## Crystals of space group P4/nmm compared by mean nearest-neighbour distance, Fermi velocity and density

For each of 8 crystals of space group P4/nmm the table gives mean nearest-neighbour distance, Fermi velocity and density from LAK calculations run in VASP 6.6.1.

```json
[
  {"crystal": "TaMo", "mean nearest-neighbour distance (Å)": 2.799, "mean Fermi velocity (×10⁵ m/s)": 6.5, "density (g/cm³)": 13.2},
  {"crystal": "TaW", "mean nearest-neighbour distance (Å)": 2.806, "mean Fermi velocity (×10⁵ m/s)": 6.1, "density (g/cm³)": 17.2},
  {"crystal": "HfCd", "mean nearest-neighbour distance (Å)": 3.088, "mean Fermi velocity (×10⁵ m/s)": 5.5, "density (g/cm³)": 10.6},
  {"crystal": "TaPd", "mean nearest-neighbour distance (Å)": 2.734, "mean Fermi velocity (×10⁵ m/s)": 5.0, "density (g/cm³)": 13.8},
  {"crystal": "ZrAu", "mean nearest-neighbour distance (Å)": 2.914, "mean Fermi velocity (×10⁵ m/s)": 4.8, "density (g/cm³)": 11.4},
  {"crystal": "ZrCd", "mean nearest-neighbour distance (Å)": 3.131, "mean Fermi velocity (×10⁵ m/s)": 4.6, "density (g/cm³)": 7.2},
  {"crystal": "CuW", "mean nearest-neighbour distance (Å)": 2.597, "mean Fermi velocity (×10⁵ m/s)": 4.2, "density (g/cm³)": 14.2},
  {"crystal": "TiCd", "mean nearest-neighbour distance (Å)": 2.904, "mean Fermi velocity (×10⁵ m/s)": 3.7, "density (g/cm³)": 6.6}
]
```

Of all entries, TaW reaches the highest density, 17.2 g/cm³, while TiCd has the lowest density, 6.6 g/cm³. Sorting by mean nearest-neighbour distance roughly reverses the order by density, with lower densities mostly among crystals of larger mean nearest-neighbour distance. Not every pair fits. Although the mean nearest-neighbour distance of TaW is larger than that of TaPd (2.806 Å, 2.734 Å), its density, 17.2 g/cm³, is higher than the 13.8 g/cm³ of TaPd. With almost equal mean nearest-neighbour distances, 2.914 Å for ZrAu and 2.904 Å for TiCd, the two crystals still differ clearly in density: 11.4 g/cm³ against 6.6 g/cm³.